For 9 crystals of space group Pmm2 that contain arsenic, the formation energy, density, minimum optical phonon frequency and mean nearest-neighbour distance were calculated with MACE-MPA-0 using MACE, and the results are given in the following table.

<table>
<tr><th>crystal</th><th>formation energy (eV/atom)</th><th>density (g/cm³)</th><th>min. optical phonon at Γ (cm⁻¹)</th><th>mean nearest-neighbour distance (Å)</th></tr>
<tr><td>Al4As3P</td><td>−0.520</td><td>3.3</td><td>91</td><td>2.4308</td></tr>
<tr><td>Ga4As3P</td><td>−0.371</td><td>4.8</td><td>74</td><td>2.4341</td></tr>
<tr><td>Ga4SbAs2P</td><td>−0.304</td><td>5.0</td><td>58</td><td>2.4560</td></tr>
<tr><td>Al3In3AsP5</td><td>−0.411</td><td>3.8</td><td>54</td><td>2.4457</td></tr>
<tr><td>In4As3P</td><td>−0.244</td><td>5.1</td><td>51</td><td>2.6317</td></tr>
<tr><td>TaCd2SbAs4</td><td>0.041</td><td>6.0</td><td>32</td><td>2.5954</td></tr>
<tr><td>Zn3Pd3As2</td><td>−0.242</td><td>8.8</td><td>−28</td><td>2.6351</td></tr>
<tr><td>YGaIn2As4</td><td>−0.322</td><td>6.2</td><td>−67</td><td>2.7857</td></tr>
<tr><td>AuSn2AsO6</td><td>−1.099</td><td>7.3</td><td>−213</td><td>2.0502</td></tr>
</table>

Of the crystals in the table, Al4As3P had the highest minimum optical phonon frequency, at 91 cm⁻¹, and AuSn2AsO6 the lowest, at −213 cm⁻¹. The table showed a tendency for the density to be lower in crystals where the minimum optical phonon frequency was higher. This tendency did not hold for Ga4As3P and Al3In3AsP5. Although Ga4As3P had the higher minimum optical phonon frequency (74 cm⁻¹ against 54 cm⁻¹), its density of 4.8 g/cm³ was higher than the 3.8 g/cm³ of Al3In3AsP5. Each step down the group in the series Al4As3P 91 cm⁻¹, Ga4As3P 74 cm⁻¹, In4As3P 51 cm⁻¹ brought a decrease in the minimum optical phonon frequency. Imaginary phonon frequencies were written as negative values in the table. A structure with one or more of them was taken as not stable in this form.